The table below gives calculated density, lattice parameter a, Fermi velocity and density of states near the Fermi level for 8 crystals with the hcp structure, obtained with RPBE as implemented in SIESTA.

| crystal | density (g/cm³) | a (Å) | mean Fermi velocity (×10⁵ m/s) | DOS within 0.2 eV of the Fermi level (states/eV per atom) |
|---|---|---|---|---|
| Mg | 1.72 | 3.239 | 10.03 | 0.4 |
| Al | 2.67 | 2.845 | 14.68 | 0.4 |
| Li | 0.56 | 3.076 | 7.73 | 0.5 |
| K | 0.97 | 4.520 | 8.49 | 0.7 |
| Ti | 4.42 | 2.970 | 2.70 | 1.1 |
| Ta | 15.71 | 2.927 | 4.69 | 1.3 |
| Mo | 9.72 | 2.775 | 4.99 | 1.3 |
| Nb | 8.09 | 2.895 | 4.73 | 1.4 |

On the whole, density and lattice parameter a move in opposite directions: where the density is higher, the lattice parameter a tends to be smaller. The trend does not hold for Ta and Al. Although Ta has the higher density of the two (15.71 g/cm³ versus 2.67 g/cm³), its lattice parameter a of 2.927 Å is larger than that of Al (2.845 Å). Across the set, lattice parameter a ranges from 2.775 Å for Mo to 4.520 Å for K.